### Table of density of states near the Fermi level, volume per atom and density for crystals that contain niobium

I ran vdW-DF3-opt2 calculations in Quantum ESPRESSO 7.5 for 8 crystals that contain niobium, and the table gives their density of states near the Fermi level, volume per atom and density. The mean atomic mass in the table is not a result of the calculations. It follows from the formula of each crystal.

| crystal | DOS within 0.2 eV of the Fermi level (states/eV per atom) | volume per atom (Å³) | mean atomic mass (u) | density (g/cm³) |
|---|---|---|---|---|
| NbO2 (I4_1/amd) | 0.25 | 11.8 | 41.6 | 5.9 |
| NbO2 (fluorite) | 1.21 | 10.3 | 41.6 | 6.7 |
| KNbS3 (cubic perovskite) | 0.42 | 22.6 | 45.6 | 3.3 |
| TiNb2WC4 (P3m1) | 0.56 | 12.6 | 58.2 | 7.7 |
| Nb2PdSe2S4 (C2/m) | 0.17 | 20.0 | 64.3 | 5.3 |
| KNbSe3 (cubic perovskite) | 0.50 | 26.2 | 73.8 | 4.7 |
| NbMo (Cmmm) | 0.61 | 16.5 | 94.4 | 9.5 |
| NbW (Cmmm) | 0.61 | 16.6 | 138.4 | 13.8 |

The density of states near the Fermi level is highest for NbO2 (fluorite) (1.21 states/eV per atom) and lowest for Nb2PdSe2S4 (0.17 states/eV per atom). The density of states near the Fermi level and the density tend to move together in this set: crystals with a higher density of states near the Fermi level usually have a higher density. Against this trend, KNbS3 has a density of 3.3 g/cm³, which is lower than the 5.3 g/cm³ of Nb2PdSe2S4, although its density of states near the Fermi level of 0.42 states/eV per atom is higher than the 0.17 states/eV per atom of Nb2PdSe2S4.